Calculations with r2SCAN in VASP provided the lattice parameter a and effective electron mass for the 8 crystals of space group Fm-3m that contain oxygen in the following table.

```
crystal     a (Å)  electron mass (mₑ)
Ba2MgWO6   8.1301                1.14
Ba2ZrSnO6  8.3370                0.45
Sr2AlSbO6  7.7746                0.32
Mg2HfTiO6  7.8466                0.32
TiSnPb2O6  7.9960                0.30
HfSnPb2O6  8.1965                0.30
ZrSnPb2O6  8.2386                0.30
Ca2SnPbO6  8.2181                0.16
```

For effective electron mass, the extremes are Ba2MgWO6 with 1.14 mₑ and Ca2SnPbO6 with 0.16 mₑ. In this set of crystals, the lattice parameter a does not follow the effective electron mass in any clear way. Split by whether they contain lead, the crystals give mean values of effective electron mass of 0.27 mₑ for the 4 that do and 0.56 mₑ for those that do not.